### Table of maximum shift of a host atom and defect formation energy for indium interstitials

Listed below are 11 indium interstitials. For each, the maximum shift of a host atom and defect formation energy were obtained by calculation with PET-OMat-S+D3(BJ) in UPET.

```
crystal    crystal structure                                                                     defect  max. shift of a host atom (Å)  defect formation energy (eV)
GaIn3N4                  R3m                                          In interstitial, cell of 33 atoms                           2.68                         5.466
GaIn2N3                 P3m1                                          In interstitial, cell of 37 atoms                           2.01                         4.433
InN              zinc blende                                          In interstitial, cell of 33 atoms                           1.86                         6.065
AlInO3              P6_3/mmc                                          In interstitial, cell of 31 atoms                           1.17                         6.350
ScInSi2O7                 C2                                          In interstitial, cell of 34 atoms                           0.65                         4.051
GaInSeS                 P3m1                                          In interstitial, cell of 33 atoms                           0.47                         1.114
Ga3InSe4                P3m1  In interstitial, −1% biaxial strain in the (0001) plane, cell of 33 atoms                           0.47                         1.572
In2SeS                   R3m                                          In interstitial, cell of 29 atoms                           0.46                         1.565
In5SbAsP3                R3m                                          In interstitial, cell of 31 atoms                           0.24                         1.934
Al3In2Sb5                R3m                                          In interstitial, cell of 31 atoms                           0.22                         1.799
InAs                wurtzite                                          In interstitial, cell of 37 atoms                           0.21                         1.769
```

The maximum shift of a host atom and the defect formation energy tend to rise together across the table. The tendency does not hold for the In interstitial in GaInSeS and the In interstitial in Al3In2Sb5. With a maximum shift of a host atom of 0.47 Å, the In interstitial in GaInSeS exceeds the In interstitial in Al3In2Sb5 (0.22 Å), but the defect formation energy of the In interstitial in GaInSeS, 1.114 eV, is lower than that of the In interstitial in Al3In2Sb5, 1.799 eV. Likewise, the In interstitial in Ga3InSe4 has a larger maximum shift of a host atom than the In interstitial in In5SbAsP3, at 0.47 Å compared with 0.24 Å, but the defect formation energy of the In interstitial in Ga3InSe4 (1.572 eV) is lower than that of the In interstitial in In5SbAsP3 (1.934 eV). Of the crystals listed, 3 contain nitrogen. Their mean maximum shift of a host atom is 2.18 Å, while that of the others is 0.49 Å. The defects are neutral, and their energies refer to atoms exchanged with the pure elements.